The table below lists the lattice parameter a and effective electron mass of 9 crystals of space group I-4 that contain tellurium, as calculated with LDA in VASP.

| crystal | a (Å) | electron mass (mₑ) |
|---|---|---|
| BeTeO4 | 4.86 | 0.59 |
| Ga2CdTe4 | 6.03 | 0.30 |
| AlInCu2Te4 | 6.04 | 0.07 |
| Al2CdTe4 | 6.07 | 0.30 |
| In2CdTe4 | 6.16 | 0.08 |
| AlGaAg2Te4 | 6.21 | 0.07 |
| MgZnCd2Te4 | 6.30 | 0.09 |
| MgZnHg2Te4 | 6.30 | 0.04 |
| MgZnCdHgTe4 | 6.31 | 0.07 |

In general, a larger effective electron mass goes together with a smaller lattice parameter a in this set, although the relation is not strict. MgZnCd2Te4 and AlInCu2Te4 illustrate that the relation is not strict: MgZnCd2Te4 has the larger effective electron mass of the two (0.09 mₑ against 0.07 mₑ), yet the larger lattice parameter a (6.30 Å against 6.04 Å). The effective electron mass ranges from 0.04 mₑ for MgZnHg2Te4 to 0.59 mₑ for BeTeO4. Averaged over the 3 crystals that contain zinc, the effective electron mass is 0.07 mₑ. For the others it is 0.23 mₑ.